The numbers in this table are calculated, not measured: band gap and surface energy for 8 films that contain indium, from PBEsol runs in VASP.

\begin{tabular}{lrrrr}
\hline
crystal & crystal structure & film & band gap (eV) & surface energy (J/m²) \\
\hline
Al2GaInSb2P2(010) & Cm & 4.1 Å & 1.60 & 0.442 \\
AlInAg2Se4(100) & I-4 & 9.0 Å & 0.64 & 0.608 \\
Al2In3As3P2(11-20) & R3m & 6.2 Å & 0.47 & 0.720 \\
GaIn2As2P(010) & Cm & 6.2 Å & 0.38 & 0.661 \\
GaIn2AsN2(11-20) & P3m1 & 5.4 Å & 0.17 & 0.585 \\
InCo2Sb(100) & C2/m & 12.1 Å & 0.00 & 1.418 \\
SrIn3(0001) & P6\_3/mmc & 5.0 Å & 0.00 & 0.598 \\
AlInBAs3(100) & Imm2 & 7.6 Å & 0.00 & 0.605 \\
\hline
\end{tabular}

The surface energy of InCo2Sb(100) is highest in the table at 1.418 J/m², while that of Al2GaInSb2P2(010) is lowest at 0.442 J/m². Sorting by band gap leaves the surface energy column without any clear trend.